# Worked example: effective electron mass and effective hole mass of crystals that contain germanium

For this exercise we take 8 crystals that contain germanium and tabulate their effective electron mass and effective hole mass, values that were calculated with mBJ using VASP. The crystal structures used here had been relaxed beforehand with another method, r2SCAN.

<table>
<tr><th>crystal</th><th>structure</th><th>electron mass (mₑ)</th><th>hole mass (mₑ)</th></tr>
<tr><td>Ru2Ge3</td><td>P-4c2</td><td>1.91</td><td>0.3</td></tr>
<tr><td>MnGeO3</td><td>R3c</td><td>0.35</td><td>4.8</td></tr>
<tr><td>Cd2SiGeO6</td><td>P2_1/c</td><td>0.33</td><td>1.7</td></tr>
<tr><td>Si6GeSnO16</td><td>C2/m</td><td>0.44</td><td>1.5</td></tr>
<tr><td>Ag2GePbSe4</td><td>Ama2</td><td>0.45</td><td>0.8</td></tr>
<tr><td>GeNi2O4</td><td>spinel</td><td>0.42</td><td>1.9</td></tr>
<tr><td>ZrSi5Ge2C4</td><td>R3</td><td>1.25</td><td>0.5</td></tr>
<tr><td>In2Ge2O7</td><td>C2/m</td><td>0.35</td><td>2.0</td></tr>
</table>

If we order the crystals by effective hole mass, the effective electron mass mostly decreases along the list, so a larger effective hole mass tends to come with a smaller effective electron mass. A case that runs against it is MnGeO3, whose effective hole mass of 4.8 mₑ exceeds the 1.7 mₑ of Cd2SiGeO6, while its effective electron mass of 0.35 mₑ is larger than the value for Cd2SiGeO6, 0.33 mₑ.

Of all the crystals in the table, Ru2Ge3 has the largest effective electron mass, 1.91 mₑ, and Cd2SiGeO6 the smallest, 0.33 mₑ. For the 5 crystals that contain oxygen, the effective electron mass averages 0.38 mₑ, whereas the remaining crystals have a mean of 1.20 mₑ.